# The mean nearest-neighbour distance, elastic constant C13 and elastic constant C44 of crystals of two elements

For 8 crystals of two elements we tabulate the mean nearest-neighbour distance, elastic constant C13 and elastic constant C44. These are computed results, obtained with GFN1-xTB using tblite.

```
crystal  structure  mean nearest-neighbour distance (Å)  C13 (GPa)  C44 (GPa)
BP           P-6m2                               1.8630          2       1.22
BeTe      wurtzite                               2.4045         35      49.70
Ge15Pb        P3m1                               2.5210         42      24.58
SiC2          P3m1                               1.7144        143     155.30
Ge3C         P-3m1                               2.1799         58      35.26
Si5Sn        I-4m2                               2.4400         64      41.90
Ge5Sn7        P3m1                               2.6153         45      16.26
Ru11W          R32                               2.6796        111     134.43
```

For the elastic constant C13, the extremes are SiC2 (143 GPa) and BP (2 GPa), the former being the highest and the latter the lowest. There is a tendency, rather than a strict rule, for a higher elastic constant C13 to accompany a higher elastic constant C44. Compare Ge3C with BeTe. The elastic constant C13 is 58 GPa for Ge3C and 35 GPa for BeTe, so Ge3C has the higher elastic constant C13, but its elastic constant C44 is lower: 35.26 GPa against 49.70 GPa.